# Band gap, ionisation energy and electron affinity across films that contain oxygen

Each of the 11 films that contain oxygen below appears with its band gap, ionisation energy and electron affinity. The values come from calculations with HSE03 in VASP 6.6.1. The crystal structures rest on a relaxation with PBEsol, carried out before the present calculations.

```json
[
  {"crystal": "CoSbO4(110)", "crystal structure": "Imma", "film": "4.2 Å", "band gap (eV)": 2.59, "ionisation energy (eV)": 7.27, "electron affinity (eV)": 4.7},
  {"crystal": "TiSnO4(100)", "crystal structure": "I-4m2", "film": "3.8 Å", "band gap (eV)": 4.15, "ionisation energy (eV)": 8.65, "electron affinity (eV)": 4.5},
  {"crystal": "HfTiO4(100)", "crystal structure": "I-4m2", "film": "3.9 Å", "band gap (eV)": 5.09, "ionisation energy (eV)": 8.11, "electron affinity (eV)": 3.0},
  {"crystal": "GeSnO4(010)", "crystal structure": "P2_1/c", "film": "4.6 Å", "band gap (eV)": 3.31, "ionisation energy (eV)": 9.22, "electron affinity (eV)": 5.9},
  {"crystal": "La2Si3N4O3(100)", "crystal structure": "P-42_1m", "film": "7.8 Å", "band gap (eV)": 2.51, "ionisation energy (eV)": 4.39, "electron affinity (eV)": 1.9},
  {"crystal": "MgZnO2(110)", "crystal structure": "P4/mmm", "film": "8.5 Å", "band gap (eV)": 2.65, "ionisation energy (eV)": 5.40, "electron affinity (eV)": 2.8},
  {"crystal": "Cu2O(111)", "crystal structure": "Pn-3m", "film": "9.8 Å", "band gap (eV)": 1.65, "ionisation energy (eV)": 5.54, "electron affinity (eV)": 3.9},
  {"crystal": "CdO(11-20)", "crystal structure": "wurtzite", "film": "3.6 Å", "band gap (eV)": 2.32, "ionisation energy (eV)": 6.79, "electron affinity (eV)": 4.5},
  {"crystal": "HfO2(001)", "crystal structure": "rutile", "film": "4.8 Å", "band gap (eV)": 3.63, "ionisation energy (eV)": 5.64, "electron affinity (eV)": 2.0},
  {"crystal": "ZrHfO4(110)", "crystal structure": "I4_1/a", "film": "5.4 Å", "band gap (eV)": 4.07, "ionisation energy (eV)": 6.01, "electron affinity (eV)": 1.9},
  {"crystal": "ZrTiO4(100)", "crystal structure": "I-4m2", "film": "3.9 Å", "band gap (eV)": 5.02, "ionisation energy (eV)": 8.08, "electron affinity (eV)": 3.1}
]
```

On the whole, the ionisation energy grows with the electron affinity: where the electron affinity is larger, the ionisation energy is mostly higher too. CdO(11-20) and HfTiO4(100) run against this trend: CdO(11-20) has the larger electron affinity (4.5 eV against 3.0 eV), yet its ionisation energy is lower, 6.79 eV against 8.11 eV. The 3 crystals that contain hafnium have a mean electron affinity of 2.3 eV, the others one of 3.9 eV.